Values of effective electron mass and effective hole mass for crystals of space group P4/m

For each of 9 crystals of space group P4/m, the table gives the effective electron mass and effective hole mass as calculated with PBE in VASP.

```
crystal    electron mass (mₑ)  hole mass (mₑ)
Na2SnPbI6                0.15            0.17
Tl2SnPbI6                0.16            0.18
Cs2SnPbI6                0.17            0.16
Cs2GePbI6                0.18            0.16
Tl12Br8NF                0.37            0.45
Sr2ZrSnO6                0.43            1.18
Sr2TiSnO6                0.45            1.13
Rb2CdSnI6                0.48            0.32
Sr2ZrHfO6                0.53            1.28
```

The effective electron mass ranges from 0.15 mₑ for Na2SnPbI6 to 0.53 mₑ for Sr2ZrHfO6. A larger effective electron mass mostly goes with a larger effective hole mass in these crystals. The trend does not hold for Cs2GePbI6 relative to Tl2SnPbI6: effective electron mass 0.18 mₑ against 0.16 mₑ, effective hole mass 0.16 mₑ against 0.18 mₑ. The crystal with the larger effective electron mass thus has the smaller effective hole mass.